**Calculated density and volume per atom of crystals of space group Amm2 that contain germanium**

This table gives the density and volume per atom of 16 crystals of space group Amm2 that contain germanium as calculated with PBE in the unnamed code. No calculation enters the mean atomic mass, which follows from the composition given by each formula.

| crystal | density (g/cm³) | volume per atom (Å³) | mean atomic mass (u) |
|---|---|---|---|
| ZrSiGe2O8 | 5.3 | 10.271 | 33 |
| ZrGe3O8 | 5.3 | 11.368 | 36 |
| Zr2HfGeO8 | 6.9 | 11.340 | 47 |
| Si3Ge5 | 4.1 | 22.408 | 56 |
| Ti3Co2NiGe3 | 7.2 | 13.873 | 60 |
| Ti3CoPd2Ge3 | 7.7 | 15.168 | 70 |
| TiNbGe2 | 7.1 | 16.776 | 72 |
| TiNbGe4 | 7.2 | 16.678 | 72 |
| VWSi2Ge2 | 8.5 | 14.223 | 73 |
| ZrWSi2Ge2 | 8.3 | 15.905 | 79 |
| NbWSi2Ge2 | 8.8 | 15.068 | 80 |
| WMoSi2Ge2 | 9.2 | 14.502 | 80 |
| Ge5Sn3 | 5.2 | 28.587 | 90 |
| TaWSi2Ge2 | 10.4 | 15.050 | 94 |
| SiGe4SnPb2 | 6.0 | 29.413 | 106 |
| Ge4SnPb3 | 6.6 | 32.597 | 129 |

As a rule, where the mean atomic mass is higher, the volume per atom is larger too. WMoSi2Ge2 and Si3Ge5 go against this tendency: WMoSi2Ge2 has the higher mean atomic mass (80 u against 56 u), yet its volume per atom is smaller, 14.502 Å³ against 22.408 Å³. The comparison of TaWSi2Ge2 with TiNbGe2 shows yet another exception of the same kind. With 94 u, TaWSi2Ge2 has the higher mean atomic mass (against 72 u for TiNbGe2), and still its volume per atom, 15.050 Å³, is smaller than the 16.776 Å³ obtained for TiNbGe2. The 3 crystals that contain tin have a mean volume per atom of 30.199 Å³, the others one of 14.818 Å³. In the volume per atom column, the top value is found for Ge4SnPb3 and the bottom value for ZrSiGe2O8, 32.597 Å³ and 10.271 Å³ respectively. Along VWSi2Ge2 14.223 Å³, NbWSi2Ge2 15.068 Å³, TaWSi2Ge2 15.050 Å³ the volume per atom does not move in one direction throughout, although only one element changes down the group.